## Data brief: basal-plane Drude plasma energy, basal-plane product of resistivity and mean free path, basal-plane phonon-limited resistivity at 300 K and lattice parameter a of crystals with the hcp structure

The basal-plane Drude plasma energy, basal-plane product of resistivity and mean free path, basal-plane phonon-limited resistivity at 300 K and lattice parameter a of 9 crystals with the hcp structure were computed at the PBEsol level with ABINIT. The table below gives the results.

\begin{tabular}{lrrrr}
\hline
crystal & basal-plane Drude plasma energy (eV) & basal-plane product of resistivity and mean free path (×10⁻¹⁶ Ω m²) & basal-plane phonon-limited resistivity at 300 K (μΩ cm) & a (Å) \\
\hline
Mg & 7.551 & 9.8 & 4.1 & 3.1911 \\
Re & 7.130 & 6.8 & 13.9 & 2.7484 \\
Ti & 3.873 & 12.5 & 47.6 & 2.9015 \\
Sc & 3.217 & 13.6 & 60.9 & 3.2795 \\
Al & 12.538 & 4.9 & 2.8 & 2.8228 \\
Zr & 3.956 & 15.0 & 56.5 & 3.1820 \\
Hf & 4.161 & 15.1 & 30.7 & 3.1616 \\
Os & 8.086 & 6.4 & 7.8 & 2.7274 \\
Li & 6.515 & 9.5 & 9.9 & 3.0602 \\
\hline
\end{tabular}

Across the table, the lattice parameter a ranged from 2.7274 Å for Os to 3.2795 Å for Sc. The lattice parameter a mostly rose with the basal-plane product of resistivity and mean free path across the table. An exception appeared between Hf and Mg. The basal-plane product of resistivity and mean free path was 15.1 ×10⁻¹⁶ Ω m² for Hf and 9.8 ×10⁻¹⁶ Ω m² for Mg, but the lattice parameter a was 3.1616 Å and 3.1911 Å, so the lattice parameter a of Hf was smaller.